For 6 crystals of space group P4/mmm, I calculated the density of states near the Fermi level, Fermi velocity and volume per atom with PW91 in SIESTA 5.4.2, and the results are in the table below. The mean atomic mass in the table is not a calculated result. It follows directly from the formula.

```
crystal,DOS within 0.2 eV of the Fermi level (states/eV per atom),mean Fermi velocity (×10⁵ m/s),mean atomic mass (u),volume per atom (Å³)
ZnPd,0.21,11.2,85.90,14.3
WO2F,0.34,6.0,58.71,14.8
WClO2,0.40,5.7,62.82,17.8
CoRuSi2,0.49,3.8,54.04,11.9
TiGa,0.72,4.2,58.80,15.8
TiAl,0.90,3.7,37.42,16.3
```

Crystals with a higher density of states near the Fermi level mostly have a lower Fermi velocity, though not in every case. Against this, TiGa has a higher density of states near the Fermi level than CoRuSi2 (0.72 states/eV per atom against 0.49 states/eV per atom), while its Fermi velocity is higher: 4.2 ×10⁵ m/s against 3.8 ×10⁵ m/s.